**Crystals of space group P-4m2 that contain germanium: Poisson's ratio, elastic constant C11 and mean nearest-neighbour distance**

Below are SevenNet-l3i5 results for 8 crystals of space group P-4m2 that contain germanium. The calculations were run in SevenNet and give the Poisson's ratio, elastic constant C11 and mean nearest-neighbour distance of each crystal.

```
crystal     Poisson's ratio  C11 (GPa)  mean nearest-neighbour distance (Å)
SiGeSn2              0.3186       88.3                                2.619
Ge3Pb                0.3741       66.2                                2.579
Ge3Sn                0.3490       81.8                                2.539
SiGe2Pb              0.3608       93.8                                2.527
SiGe2Sn              0.3336      105.5                                2.492
SiGe3                0.3003      121.1                                2.441
Si3Ge                0.2797      150.0                                2.385
Co2NiIrGe2           0.4209      193.8                                2.372
```

Of all crystals listed, Co2NiIrGe2 has the highest elastic constant C11 (193.8 GPa). Ge3Pb has the lowest elastic constant C11 (66.2 GPa). There is an inverse tendency between mean nearest-neighbour distance and elastic constant C11. Crystals with a larger mean nearest-neighbour distance mostly show a lower elastic constant C11. SiGeSn2 and Ge3Pb run against this trend. SiGeSn2 has the larger mean nearest-neighbour distance (2.619 Å against 2.579 Å). Yet its elastic constant C11 is higher, at 88.3 GPa against 66.2 GPa.